# Films that contain aluminium: computed band gap, electron affinity and ionisation energy

For 6 films that contain aluminium we compute the band gap, electron affinity and ionisation energy with PBEsol in CP2K. The table gives the values. The structures come from a prior relaxation with LDA.

\begin{tabular}{lrrrrr}
\hline
crystal & crystal structure & film & band gap (eV) & electron affinity (eV) & ionisation energy (eV) \\
\hline
YScAlN3(11-20) & P3m1 & 4.7 Å & 0.58 & 2.9 & 3.45 \\
Al3Sb2As(010) & Imm2 & 12.7 Å & 0.54 & 4.3 & 4.82 \\
Al2Ga2As3P(11-20) & R3m & 9.8 Å & 0.67 & 4.4 & 5.09 \\
AlGa4P5(11-20) & R3m & 7.6 Å & 1.11 & 4.4 & 5.49 \\
Al3GaAsP3(11-20) & R3m & 7.8 Å & 1.17 & 4.4 & 5.52 \\
Al3As2P(100) & I-4m2 & 5.9 Å & 0.22 & 5.3 & 5.53 \\
\hline
\end{tabular}

Al3GaAsP3(11-20) gives the largest band gap, 1.17 eV. At the other end, Al3As2P(100) gives 0.22 eV. In this table the ionisation energy and the band gap show no clear relation.

The ionisation energy barely separates Al3GaAsP3(11-20) (5.52 eV) from Al3As2P(100) (5.53 eV), while the band gap does: 1.17 eV against 0.22 eV. The mean band gap is 0.98 eV among the 3 crystals that contain gallium and 0.45 eV among the others.